On the band gaps of crystals of space group C2/c that contain oxygen

Calculations with PBEsol in VASP yield the band gaps of 13 crystals of space group C2/c that contain oxygen, which the table collects. The geometries come from an earlier relaxation with PBE. Only the mean atomic mass comes from the formula. It is not an outcome of the calculations.

| crystal | mean atomic mass (u) | band gap (eV) |
|---|---|---|
| ScTaO4 | 48.32 | 3.69 |
| Zn3P2O8 | 29.70 | 3.33 |
| Ta2O5 | 63.13 | 3.01 |
| Si2SnO6 | 30.10 | 2.95 |
| Nb2O5 | 37.97 | 2.58 |
| Li2SnO3 | 30.10 | 2.42 |
| MgGeO3 | 28.99 | 2.29 |
| Zn3As2O8 | 36.46 | 2.21 |
| Na2LiAgO2 | 32.13 | 1.62 |
| Zn3Sb2O8 | 43.67 | 1.31 |
| V2O5 | 25.98 | 1.30 |
| NaBiO2 | 65.99 | 1.12 |
| NaLiAg2O2 | 46.28 | 1.05 |

With 3.69 eV, ScTaO4 has the largest band gap of all, while the band gap of NaLiAg2O2, 1.05 eV, is the smallest in the table. In this table, the band gap and the mean atomic mass are not related in any clear way.